This table covers 9 crystals of four elements. Their formation energy and longitudinal speed of sound were calculated in SevenNet at the SevenNet-l3i5 level. Unlike the other columns, the mean atomic mass follows directly from the formula.

| crystal | structure | mean atomic mass (u) | formation energy (eV/atom) | longitudinal speed of sound (km/s) |
|---|---|---|---|---|
| LuTa2AlO8 | P2 | 57.7 | -3.06 | 5.73 |
| K2MgZnF6 | Fm-3m | 28.2 | -2.97 | 5.92 |
| Hf2SiSnO8 | I-4m2 | 52.6 | -2.75 | 6.31 |
| Sr2SiGeO6 | P4/mmm | 37.2 | -2.44 | 7.65 |
| HfTiPb2O6 | Amm2 | 73.7 | -2.43 | 4.39 |
| NaScPd6O8 | Pm-3 | 52.2 | -1.03 | 5.15 |
| Sc2AlGa3N6 | P2/m | 34.2 | -0.83 | 7.87 |
| AlGa5SbN5 | Cm | 47.3 | -0.24 | 4.06 |
| Mn2HgIr4Ge | R-3m | 144.0 | 0.01 | 3.41 |

Of all entries, Sc2AlGa3N6 has the highest longitudinal speed of sound, at 7.87 km/s, and Mn2HgIr4Ge the lowest, at 3.41 km/s. Across the table, longitudinal speed of sound and mean atomic mass mostly move in opposite directions, a higher longitudinal speed of sound usually meaning a lower mean atomic mass. Compare LuTa2AlO8 and AlGa5SbN5: LuTa2AlO8 has the higher longitudinal speed of sound, 5.73 km/s against 4.06 km/s, yet its mean atomic mass of 57.7 u is higher than the 47.3 u found for AlGa5SbN5. A further case is Sr2SiGeO6 against K2MgZnF6. With 7.65 km/s, Sr2SiGeO6 has the higher longitudinal speed of sound (against 5.92 km/s), but its mean atomic mass is higher, at 37.2 u compared with 28.2 u.